The values of surface energy, mean nearest-neighbour distance and density of states near the Fermi level shown here for 13 films that contain lithium were obtained from calculations with PBEsol, run in SIESTA.

```
crystal          crystal structure    film  surface energy (J/m²)  mean nearest-neighbour distance (Å)  DOS within 0.2 eV of the Fermi level (states/eV per atom)
LiBi2(010)                    Cmcm  15.3 Å                    0.7                               3.1551                                                       0.45
LiLaBi2(100)                P4/nmm   9.1 Å                    1.0                               2.9621                                                       0.51
LiIn(110)                CsCl type  14.2 Å                    0.6                               2.9413                                                       0.28
LiLu2Pt(110)               Heusler   7.2 Å                    1.4                               2.8699                                                       0.81
LiCd(111)                    Fd-3m  15.3 Å                    1.4                               2.8054                                                       0.46
LiAg2Sn(110)               Heusler   4.6 Å                    0.8                               2.7867                                                       0.35
LiIn2Ru(110)               Heusler  11.4 Å                    1.2                               2.7534                                                       0.56
Li2AgSn(110)                 F-43m   4.7 Å                    0.9                               2.7337                                                       0.40
Li3ZnSn(11-20)                 R3m   4.6 Å                    0.8                               2.6690                                                       0.22
Li4NiPdAs4(100)               C2/m  18.9 Å                    0.4                               2.5271                                                       0.22
LiTiO2(110)                 P4/mmm   8.4 Å                    1.0                               1.9765                                                       0.26
Li2CuO2(010)                  Immm   7.4 Å                    0.8                               1.9180                                                       0.64
Li2F(11-20)              CdI2 type   4.3 Å                    0.6                               1.8639                                                       0.24
```

Crystals with a higher surface energy tend to have a higher density of states near the Fermi level as well, though not in every case. The comparison of LiTiO2(110) with LiBi2(010) runs against the tendency: the surface energy of LiTiO2(110) is higher (1.0 J/m² against 0.7 J/m²), whereas its density of states near the Fermi level is lower (0.26 states/eV per atom against 0.45 states/eV per atom).